# Minimum optical phonon frequency and lattice parameter a of crystals of space group I4_1md that contain oxygen: calculated values

The table lists the minimum optical phonon frequency and lattice parameter a of 9 crystals of space group I4_1md that contain oxygen, as calculated with MACE-MPA-0 in MACE 0.3.16.

| crystal | min. optical phonon at Γ (cm⁻¹) | a (Å) |
|---|---|---|
| ZrHfO4 | 74.0 | 6.923 |
| HfSnO4 | 84.9 | 6.870 |
| ScTaO4 | 99.8 | 6.805 |
| IrSnO4 | 100.2 | 6.645 |
| HfGeO4 | 86.2 | 6.607 |
| SnSiO4 | -69.4 | 6.449 |
| NbSiO4 | 30.9 | 6.328 |
| NiAsO4 | 114.5 | 6.320 |
| Ba2O3 | 26.0 | 5.372 |

Across these crystals, the lattice parameter a gives no clear indication of the minimum optical phonon frequency. The lattice parameter a of NbSiO4, 6.328 Å, is close to that of NiAsO4, 6.320 Å. The minimum optical phonon frequency, however, is 30.9 cm⁻¹ for NbSiO4 and 114.5 cm⁻¹ for NiAsO4.

In the table of phonon frequencies, imaginary modes are listed as negative numbers. Where such a mode appears, the structure is not stable in the form in which it was computed.